Calculated density of states at the Fermi level and mean nearest-neighbour distance for crystals of space group P4/mmm that contain oxygen

Below are calculated values of the density of states at the Fermi level and mean nearest-neighbour distance for 9 crystals of space group P4/mmm that contain oxygen. The method throughout was PBE, run in VASP 6.6.1.

```
crystal    DOS at the Fermi level (states/eV per atom)  mean nearest-neighbour distance (Å)
WMoO6                                             0.05                                1.912
La2AlFeO6                                         0.26                                2.064
BaCaNb2O6                                         0.27                                2.188
CrReO6                                            0.32                                1.858
Sr2ZrNbO6                                         0.26                                2.210
IrMoO6                                            0.37                                1.894
BaSnTeO2                                          0.37                                2.559
BaSnSeO2                                          0.23                                2.455
Sr2NbPbO6                                         0.09                                2.229
```

For mean nearest-neighbour distance, the extremes are BaSnTeO2 at 2.559 Å and CrReO6 at 1.858 Å, the former being the largest and the latter the smallest in the set. No obvious pattern links the mean nearest-neighbour distance of these crystals to their density of states at the Fermi level. Although the mean nearest-neighbour distance of Sr2ZrNbO6 (2.210 Å) is close to that of Sr2NbPbO6 (2.229 Å), the density of states at the Fermi level is quite different, 0.26 states/eV per atom for Sr2ZrNbO6 and 0.09 states/eV per atom for Sr2NbPbO6.